For 10 films that contain oxygen we calculated the electron affinity and surface energy with r2SCAN+D4, using the unnamed plane-wave code. The results are collected in the table below.

| crystal | crystal structure | film | electron affinity (eV) | surface energy (J/m²) |
|---|---|---|---|---|
| SrCu2O3(100) | Pmmn | 8.0 Å | 4.16 | 1.090 |
| MgZnO2(110) | P4/mmm | 12.7 Å | 2.63 | 1.104 |
| Th2CeO6(001) | Immm | 17.5 Å | 2.64 | 1.526 |
| MgO(11-20) | wurtzite | 5.0 Å | 2.19 | 1.640 |
| KAg2AsO4(100) | I-42m | 5.9 Å | 4.24 | 0.508 |
| MgZn4O5(100) | C2/m | 13.0 Å | 4.74 | 2.460 |
| SiO2(101) | P4_12_12 | 8.2 Å | 2.73 | 1.275 |
| Sr3SiO(001) | Pnma | 10.6 Å | 1.61 | 0.692 |
| SrZnO2(010) | Pnma | 5.0 Å | 2.60 | 1.684 |
| GaCuO2(11-20) | R-3m | 5.9 Å | 3.79 | 1.329 |

We find no evident correlation between the electron affinity and the surface energy across these crystals.